## Calculation results for point defects in crystals that contain germanium, maximum atomic spin moment and distance to the site's neighbours

VASP 6.6.1 was used with PBEsol to calculate the maximum atomic spin moment and distance to the site's neighbours of 6 point defects in crystals that contain germanium. The table gives the results.

```
crystal      crystal structure                                                               defect  max. spin moment of an atom (μB)  mean distance to neighbours (Å)
Ge3Sn3N8                  R-3m                                           Cr-doped, cell of 28 atoms                              1.75                             1.89
SiGeO4                    Pmmm                                                             16.7% Fe                              1.56                             1.85
Si2GeN4                 P2_1/m                                            C-doped, cell of 28 atoms                              0.36                             1.81
MgGeN2                    P3m1  C-doped, +1.6% biaxial strain in the (0001) plane, cell of 36 atoms                              0.36                             1.83
Si5GeN8                    I-4                                            O-doped, cell of 28 atoms                              0.33                             1.88
Ti3Co3SiGe2              P-62m                                                             16.7% Ru                              0.29                             2.66
```

Here the maximum atomic spin moment does not follow the distance to the site's neighbours in any clear pattern. In distance to the site's neighbours, Ti3Co3SiGe2 with 16.7% Ru leads the table with 2.66 Å. C-doped Si2GeN4 comes last with 1.81 Å. Compare SiGeO4 with 16.7% Fe and C-doped MgGeN2. Their distance to the site's neighbours is close, at 1.85 Å and 1.83 Å. Their maximum atomic spin moment is far apart, at 1.56 μB and 0.36 μB.